This table shows the maximum zone-centre phonon frequency without LO shift, Debye temperature and shear modulus of 12 crystals that contain aluminium. None of the values is measured: all were calculated in UPET with PET-OMat-S.

```
crystal	structure	max. phonon at Γ, no LO shift (cm⁻¹)	elastic Debye temperature (K)	shear modulus (GPa)
TiTaAl9Mo	Fmm2	391.2	557	90.0
AlCo3Ni4	P2/m	350.1	470	81.5
Al4PN3	P3m1	739.6	736	79.7
Ti5Al10Mo	P4mm	343.4	548	68.8
AlAuC2N4	C2/m	2193.3	430	46.1
Al3NiCuRu	Amm2	364.8	366	42.6
Al4InAs2P3	R3m	449.7	400	39.7
LaAlAu3Si	P2/m	327.1	230	38.2
Al2NiS4	C2/m	398.9	414	34.6
Al3Ga3Sb4As2	Cm	334.9	280	30.4
Ti2Al5Ag	P2	307.9	345	29.2
AlTlAsP	P3m1	355.9	251	27.2
```

There is a tendency in the table for the shear modulus to be higher where the Debye temperature is higher. The tendency is not without exceptions. Compare Ti2Al5Ag with LaAlAu3Si: the Debye temperature of Ti2Al5Ag, 345 K, is higher than the 230 K of LaAlAu3Si, and yet the shear modulus of Ti2Al5Ag, 29.2 GPa, is lower than that of LaAlAu3Si, 38.2 GPa. The tendency does not hold for Al2NiS4 and Al3NiCuRu either. Of the two, Al2NiS4 has the higher Debye temperature, 414 K against 366 K for Al3NiCuRu, while its shear modulus, 34.6 GPa, is lower than the 42.6 GPa found for Al3NiCuRu. Among the crystals in the table, Al4PN3 has the highest Debye temperature (736 K), and LaAlAu3Si has the lowest Debye temperature (230 K).